Crystals that contain potassium, calculated formation energy, minimum direct gap, effective electron mass and volume per atom

The table below lists the formation energy, minimum direct gap, effective electron mass and volume per atom of 13 crystals that contain potassium, calculated with PBEsol in GPAW.

| crystal | formation energy (eV/atom) | minimum direct gap (eV) | electron mass (mₑ) | volume per atom (Å³) |
|---|---|---|---|---|
| K3SiBr7 (P4/mbm) | -1.37 | 1.79 | 0.84 | 31.859 |
| KTaS3 (R3c) | -1.04 | 0.50 | 0.80 | 22.272 |
| K2SnF6 (Fm-3m) | -2.72 | 5.58 | 0.69 | 16.808 |
| KAgF2 (P-3m1) | -1.70 | 1.80 | 0.56 | 16.438 |
| RbKMg2F6 (Fm-3m) | -3.27 | 7.11 | 0.48 | 13.070 |
| CsKF2 (P4/mmm) | -2.63 | 5.17 | 0.48 | 23.241 |
| KSn2BiO6 (P4/mmm) | -1.56 | 2.65 | 0.35 | 13.238 |
| RbKHg2F6 (P4/mmm) | -1.96 | 2.49 | 0.35 | 18.630 |
| KInS2 (I-42d) | -0.94 | 1.90 | 0.31 | 28.108 |
| KInSe2 (P-4m2) | -0.76 | 0.94 | 0.20 | 34.101 |
| KMgP (P4/nmm) | -0.67 | 1.81 | 0.20 | 24.444 |
| K4PCl (P-6m2) | -0.73 | 0.54 | 0.18 | 30.223 |
| KLiZnTe2 (I-4m2) | -0.82 | 1.59 | 0.17 | 27.596 |

Of all entries, KMgP has the highest formation energy (-0.67 eV/atom), while RbKMg2F6 has the lowest (-3.27 eV/atom). In most cases, the crystal with the higher formation energy has the smaller minimum direct gap.

Compare KMgP and KTaS3: KMgP has a higher formation energy, -0.67 eV/atom against -1.04 eV/atom, and still its minimum direct gap of 1.81 eV is larger than the 0.50 eV of KTaS3. The 5 crystals that contain fluorine have a mean formation energy of -2.46 eV/atom, the others one of -0.99 eV/atom.